### A comparison of surface energy and mean nearest-neighbour distance among films that contain nitrogen

This section collects the surface energy and mean nearest-neighbour distance of 10 films that contain nitrogen. Every value was obtained from PET-OMat-S+D3(BJ) calculations carried out in UPET.

<table>
<tr><th>crystal</th><th>crystal structure</th><th>film</th><th>surface energy (J/m²)</th><th>mean nearest-neighbour distance (Å)</th></tr>
<tr><td>NaNO2(100)</td><td>Imm2</td><td>7.1 Å</td><td>0.3</td><td>1.546</td></tr>
<tr><td>B3PN2(100)</td><td>Imm2</td><td>5.5 Å</td><td>1.6</td><td>1.569</td></tr>
<tr><td>Si3N4(0001)</td><td>P6_3/m</td><td>5.8 Å</td><td>3.0</td><td>1.665</td></tr>
<tr><td>LiSiNO(100)</td><td>Pca2_1</td><td>10.4 Å</td><td>2.0</td><td>1.695</td></tr>
<tr><td>LiPN2(110)</td><td>I-42d</td><td>8.1 Å</td><td>2.4</td><td>1.706</td></tr>
<tr><td>Al2InN3(11-20)</td><td>P3m1</td><td>6.5 Å</td><td>1.9</td><td>1.877</td></tr>
<tr><td>Sc3In2N5(100)</td><td>C2/m</td><td>14.0 Å</td><td>3.2</td><td>2.154</td></tr>
<tr><td>YSc4N5(100)</td><td>C2/m</td><td>18.8 Å</td><td>3.3</td><td>2.170</td></tr>
<tr><td>AlGa2As2N(100)</td><td>I-4m2</td><td>7.6 Å</td><td>0.8</td><td>2.193</td></tr>
<tr><td>In4AsP2N(11-20)</td><td>R3m</td><td>8.2 Å</td><td>0.6</td><td>2.402</td></tr>
</table>

Within this set, the surface energy of a crystal gives little indication of its mean nearest-neighbour distance. At 3.3 J/m², the surface energy of YSc4N5(100) is highest among these crystals, and at 0.3 J/m², that of NaNO2(100) is lowest.